Calculated values of lattice parameter a and Poisson's ratio for crystals with the cubic perovskite structure

Calculated lattice parameter a and Poisson's ratio of 18 crystals with the cubic perovskite structure are collected in the table. All values were obtained with PBEsol in VASP.

\begin{tabular}{lrr}
\hline
crystal & a (Å) & Poisson's ratio \\
\hline
BaCuF3 & 4.1903 & 0.4698 \\
TiBiO3 & 3.9220 & 0.3877 \\
KPdF3 & 4.2226 & 0.3817 \\
CsMoF3 & 4.2797 & 0.3724 \\
LiPbBr3 & 5.8386 & 0.3623 \\
KCdF3 & 4.3970 & 0.3422 \\
RbPbI3 & 6.2299 & 0.3207 \\
CsSnCl3 & 5.5254 & 0.3177 \\
RbCdBr3 & 5.4579 & 0.3147 \\
KCaF3 & 4.4123 & 0.2851 \\
KTaS3 & 4.8103 & 0.2806 \\
YGaO3 & 3.7911 & 0.2727 \\
RbGeI3 & 5.8072 & 0.2647 \\
LaGaO3 & 3.8662 & 0.2634 \\
SrMnO3 & 3.7897 & 0.2482 \\
KNbO3 & 3.9861 & 0.2393 \\
CsBiO3 & 4.3358 & 0.2041 \\
CsMnH3 & 4.1112 & 0.1998 \\
\hline
\end{tabular}

No systematic trend connects the Poisson's ratio with the lattice parameter a in the table. The Poisson's ratio of RbGeI3 (0.2647) is close to that of LaGaO3 (0.2634), whereas their lattice parameter a differs clearly, 5.8072 Å compared with 3.8662 Å.